Computed band gap, effective electron mass and effective hole mass for crystals that contain chlorine

Here are 9 crystals that contain chlorine. Their band gap, effective electron mass and effective hole mass were calculated with LDA in CP2K. Relaxation was done separately, with PBEsol.

```
crystal	structure	band gap (eV)	electron mass (mₑ)	hole mass (mₑ)
CsMg2TlCl6	P-6m2	4.23	0.5	1.6
K2BrClO6	R3m	4.20	1.0	2.2
MgTlCl3	P6_3/mmc	4.06	0.5	1.6
Cs4IClF2	P4/mnc	3.60	0.6	1.0
Zn4Cd2Hg2P4BrCl3	Fmm2	1.18	0.2	0.5
Cs2AgSbCl6	Fm-3m	0.97	0.3	0.3
NaAgCl2	P4/mmm	0.92	0.3	0.6
Cs2Sn2Br3Cl3	P4mm	0.74	0.4	0.1
Cs2Tl2I3Cl3	R3m	0.50	0.2	0.7
```

Crystals with a larger effective electron mass mostly have a larger band gap too. Cs2Sn2Br3Cl3 and Zn4Cd2Hg2P4BrCl3 go against this: Cs2Sn2Br3Cl3 has the larger effective electron mass (0.4 mₑ vs 0.2 mₑ), yet its band gap is smaller (0.74 eV vs 1.18 eV).